Density, formation energy and volume per atom, computed for crystals that contain zinc

Here are 10 crystals that contain zinc, and for each one we've got the density, formation energy and volume per atom, computed with revTPSS using VASP.

```
crystal            density (g/cm³)  formation energy (eV/atom)  volume per atom (Å³)
Zn2Ni6C (Fm-3m)              8.833                      -0.200                  10.3
SrZnCuGe2 (I-4m2)            6.572                      -0.412                  18.3
ZnCdSnO3 (Pmm2)              5.528                      -1.078                  17.2
K4ZnAs2 (R-3m)               2.419                      -0.443                  36.4
Zn2Hg2SnS5 (Imm2)            5.729                      -0.344                  23.5
Ba2ZnTeO6 (Fm-3m)            6.842                      -2.037                  13.7
Zn4Te3Se (P-43m)             5.610                      -0.412                  26.8
Zn2Hg2PbS5 (Imm2)            6.123                      -0.361                  24.4
K4ZnP2 (R-3m)                1.972                      -0.393                  34.1
Mg2ZnPd (P4/mmm)             5.612                      -0.378                  16.3
```

Zn2Ni6C has the highest density here, 8.833 g/cm³. At the other end is K4ZnP2, with 1.972 g/cm³. Density and volume per atom mostly pull in opposite directions in this table. It doesn't hold for Zn2Hg2PbS5 compared with ZnCdSnO3. Its density is higher (6.123 g/cm³ against 5.528 g/cm³), yet its volume per atom, at 24.4 Å³, is larger than that of ZnCdSnO3, at 17.2 Å³. Compare the mean atomic masses: 90 u for Zn2Hg2PbS5 and 57 u for ZnCdSnO3. That difference is the whole story of why Zn2Hg2PbS5 is denser, even with its larger volume per atom. The density of Zn4Te3Se is 5.610 g/cm³, that of Mg2ZnPd is 5.612 g/cm³, so hardly any difference. Their volume per atom, though, is 26.8 Å³ versus 16.3 Å³.